### Crystals that contain palladium compared by volume per atom and density

For 15 crystals that contain palladium, the volume per atom and density were calculated in SIESTA at the AM05 level and are listed below. The column for mean atomic mass follows from each formula and is not an output of the calculations.

```
crystal            mean atomic mass (u)  volume per atom (Å³)  density (g/cm³)
K2PdCl4 (P4/mmm)                     47                28.676            2.700
Rb2PdCl4 (P4/mmm)                    60                31.724            3.134
Cs2PdCl4 (P4/mmm)                    73                35.712            3.414
Cs2PdCl6 (Fm-3m)                     65                29.103            3.708
Cs2PdF6 (Fm-3m)                      54                19.701            4.554
CoPdSi4 (R-3m)                       46                14.019            5.482
CaPd2P2 (Fmmm)                       63                16.347            6.397
CaPd2Ge2 (I4/mmm)                    80                18.591            7.113
PdSi (Pnma)                          67                14.452            7.727
PdPtTe2Se2 (P2/m)                   119                22.675            8.722
PdPtTe2Se2 (P2)                     119                22.661            8.728
PdBiSe (P2_13)                      131                22.635            9.644
NiPd2PtGe4 (Pm)                      95                15.346           10.241
Pd2PtBi3 (R-3c)                     172                22.520           12.718
InAuPd2 (P-3m1)                     131                16.767           12.989
```

Density ranges from 2.700 g/cm³ for K2PdCl4 up to 12.989 g/cm³ for InAuPd2. Density and mean atomic mass tend to rise together here, with some exceptions. One exception: CoPdSi4 has the higher density (5.482 g/cm³ against 3.134 g/cm³ for Rb2PdCl4), yet its mean atomic mass (46 u) is lower than that of Rb2PdCl4 (60 u). Volume per atom explains the result: 31.724 Å³ for Rb2PdCl4 against 14.019 Å³ for CoPdSi4. This more than offsets the heavier atoms of Rb2PdCl4 and makes it the less dense crystal. For the 4 entries that contain chlorine, the mean density comes to 3.239 g/cm³. For the rest it is 8.574 g/cm³.

As a caveat, a calculation of this type cannot confirm that all of these crystals can be made. Some are known only on paper.